### Films that contain iridium: calculated density of states near the Fermi level and work function

The table lists the density of states near the Fermi level and work function of 6 films that contain iridium. All values were calculated with PW91 in GPAW. The crystal structures were relaxed beforehand with PBEsol.

```json
[
  {"crystal": "ScIrSi3(100)", "crystal structure": "I4mm", "film": "6.1 Å", "DOS within 0.2 eV of the Fermi level (states/eV per atom)": 0.5, "work function (eV)": 4.461},
  {"crystal": "FeIrRu(0001)", "crystal structure": "–", "film": "13 Å, Fe at the surface", "DOS within 0.2 eV of the Fermi level (states/eV per atom)": 1.2, "work function (eV)": 4.634},
  {"crystal": "CuIr2(101)", "crystal structure": "I4/mcm", "film": "7.1 Å", "DOS within 0.2 eV of the Fermi level (states/eV per atom)": 1.1, "work function (eV)": 4.699},
  {"crystal": "CoIrRu(0001)", "crystal structure": "–", "film": "13 Å, Co at the surface", "DOS within 0.2 eV of the Fermi level (states/eV per atom)": 1.3, "work function (eV)": 4.857},
  {"crystal": "AgIrRu(0001)", "crystal structure": "–", "film": "13 Å, Ag at the surface", "DOS within 0.2 eV of the Fermi level (states/eV per atom)": 0.8, "work function (eV)": 4.887},
  {"crystal": "IrRu2(0001)", "crystal structure": "CdI2 type", "film": "6.6 Å", "DOS within 0.2 eV of the Fermi level (states/eV per atom)": 1.0, "work function (eV)": 5.138}
]
```

IrRu2(0001) shows the largest work function in the table, with 5.138 eV. ScIrSi3(100) lies at the other end, with 4.461 eV. The table shows no clear relation between the density of states near the Fermi level and the work function.